### Films with (111) faces: density of states near the Fermi level and net spin moment per atom

What follows are the calculated density of states near the Fermi level and net spin moment per atom of 13 films with (111) faces. The method was WC, and the program was FLEUR. These calculations start from structures relaxed with PBE.

| crystal | crystal structure | film | DOS within 0.2 eV of the Fermi level (states/eV per atom) | net moment per atom (μB) |
|---|---|---|---|---|
| Co2WSi3(111) | – | 12 Å, W at the surface | 0.54 | 0.0 |
| Fe3Ge(111) | Cu3Au type | 10.5 Å | 0.62 | 1.7 |
| FeNi3(111) | Cu3Au type | 10.2 Å | 0.86 | 1.2 |
| FeSi2(111) | fluorite | 15.6 Å | 0.86 | 0.0 |
| Fe(111) | bcc | 9.0 Å | 1.17 | 2.4 |
| Fe3Pd(111) | Cu3Au type | 4.3 Å | 1.41 | 2.3 |
| Ni2Au3(111) | – | 12 Å, Ni at the surface | 1.53 | 0.3 |
| Fe2Ag(111) | – | 7 Å, Fe at the surface | 1.69 | 2.1 |
| CoRh(111) | – | 9 Å, Co at the surface | 1.70 | 1.2 |
| Ti4Ta2Ni3(111) | – | 10 Å, Ta at the surface | 1.81 | 0.2 |
| Ni(111) | fcc | 8.1 Å | 1.82 | 0.7 |
| Ni3Pt(111) | Cu3Au type | 4.2 Å | 1.86 | 0.6 |
| Co2Ag(111) | – | 7 Å, Co at the surface | 2.05 | 1.3 |

Co2Ag(111) has the highest density of states near the Fermi level in the table. The lowest belongs to Co2WSi3(111). The density of states near the Fermi level and the net spin moment per atom do not follow each other in any obvious way. On average, the density of states near the Fermi level is 1.10 states/eV per atom for the 6 crystals that contain iron. For the rest, it is 1.62 states/eV per atom.